# Mean nearest-neighbour distance, minimum direct gap and density of elemental crystals from calculation

The following table gives calculated values of mean nearest-neighbour distance, minimum direct gap and density for 8 elemental crystals. The calculations were carried out in GPAW at the rSCAN level.

```
crystal        mean nearest-neighbour distance (Å)  minimum direct gap (eV)  density (g/cm³)
Si (diamond)                                  2.36                      2.7            2.316
Si (P6_3/mmc)                                 2.35                      1.4            2.317
C (P6_3/mmc)                                  1.53                      5.2            3.553
C (diamond)                                   1.54                      5.9            3.562
C (Ia-3)                                      1.44                      2.7            3.601
Ge (diamond)                                  2.46                      0.3            5.268
Ge (P6_3/mmc)                                 2.45                      0.3            5.280
Te (P3_121)                                   2.82                      0.5            5.876
```

The mean minimum direct gap amounts to 4.6 eV among the 3 crystals that contain carbon and to 1.0 eV among the remaining ones. On the whole, the minimum direct gap is smaller where the mean nearest-neighbour distance is larger, even if not every pair of crystals follows this pattern. One pair that departs from this trend is C (diamond) and C (Ia-3). Although the mean nearest-neighbour distance of C (diamond) is larger (1.54 Å compared with 1.44 Å), its minimum direct gap of 5.9 eV is larger than the 2.7 eV found for C (Ia-3).